## Calculated mean nearest-neighbour distance and density of crystals that contain zirconium

Calculated values of mean nearest-neighbour distance and density for 10 crystals that contain zirconium are collected in the table. The calculations used r2SCAN in VASP. The mean atomic mass needs no calculation of the crystal, since the formula fixes it.

```
crystal     structure  mean nearest-neighbour distance (Å)  density (g/cm³)  mean atomic mass (u)
ZrHfSi2O8        C222                                1.826             5.56                    38
ZrHf2NbO8        Cmmm                                2.058             7.47                    56
CaZrO3           P4mm                                2.099             4.19                    36
Zr2As3S12N         Pm                                2.102             2.95                    45
Sr3Zr2O7       I4/mmm                                2.202             5.14                    46
ZrTa3Nb4N8       P3m1                                2.207            10.74                    70
ZrTi2NbSi8         Pm                                2.512             4.65                    42
ZrTiSe4          Imma                                2.599             5.11                    76
Ba2ZrHfS6      P2_1/c                                2.654             4.93                    74
Zr5Sn4       P6_3/mcm                                2.923             7.69                   103
```

Of the crystals in the table, Zr5Sn4 has the largest mean nearest-neighbour distance, 2.923 Å, and ZrHfSi2O8 the smallest mean nearest-neighbour distance, 1.826 Å. On the whole, the crystals with a larger mean nearest-neighbour distance are also those with a higher mean atomic mass, with some exceptions. ZrTi2NbSi8 runs against this: its mean nearest-neighbour distance is larger than that of ZrHf2NbO8 (2.512 Å against 2.058 Å), yet its mean atomic mass, 42 u, is lower than the 56 u of ZrHf2NbO8.